## Crystals of three elements: volume per atom and formation energy

This exercise uses 9 crystals of three elements. Their volume per atom and formation energy come from calculations with PBE+rVV10L in VASP. The mean atomic mass does not come from the calculations. It is found from the formula alone.

```
crystal               mean atomic mass (u)  volume per atom (Å³)  formation energy (eV/atom)
ZrHfO4 (P-4m2)                        55.6                 11.25                       −3.55
VCoSi (half-Heusler)                  46.0                 13.16                       −0.56
Bi2SbTe3 (P3m1)                      153.8                 33.95                       −0.17
HgPbI4 (R-3m)                        152.6                 40.05                       −0.67
PtTeO (P3m1)                         112.9                 16.59                       −0.29
TiCu4S4 (I-42m)                       47.8                 17.34                       −0.65
LaZn3Si2 (P6/mmm)                     65.2                 18.25                       −0.19
Zn2AsBr (R3m)                         71.4                 25.94                       −0.39
WSeS (P-3m1)                          98.3                 19.58                       −0.71
```

HgPbI4 has the largest volume per atom in the table, 40.05 Å³. The smallest volume per atom belongs to ZrHfO4, with 11.25 Å³. There is a trend. A higher mean atomic mass tends to go with a larger volume per atom. The trend has exceptions. One is PtTeO. Its mean atomic mass is 112.9 u, above the 65.2 u of LaZn3Si2. But its volume per atom, 16.59 Å³, is smaller than the 18.25 Å³ of LaZn3Si2.